### Crystals of space group I4/mmm: Debye temperature, elastic constant C33 and Young's modulus

The following table contains Debye temperature, elastic constant C33 and Young's modulus for 9 crystals of space group I4/mmm. The values were calculated with UPET 0.3.1 at the PET-OMat-S level.

```
crystal     elastic Debye temperature (K)  C33 (GPa)  Young's modulus (GPa)
Co2RuSi6                              464     213.75                    154
Ca4As2O                               405     106.27                     99
CrCd2O4                               387     206.73                    128
Ni3Ru2Si10                            368     197.20                    100
Ti2AlAg                               332     144.40                     99
MnFe2Pt5                              303     299.29                    211
TiH2                                  274     133.31                     27
BaLi2Se2                              252      63.58                     53
Na5Cd2As3                             249      45.48                     46
```

The elastic constant C33 ranges from 45.48 GPa for Na5Cd2As3 to 299.29 GPa for MnFe2Pt5. Where the elastic constant C33 is higher, the Young's modulus is, as a rule, higher too. Against this trend, the Young's modulus of TiH2 (27 GPa) is lower than that of BaLi2Se2 (53 GPa), even though the elastic constant C33 of TiH2 (133.31 GPa) is higher than that of BaLi2Se2 (63.58 GPa).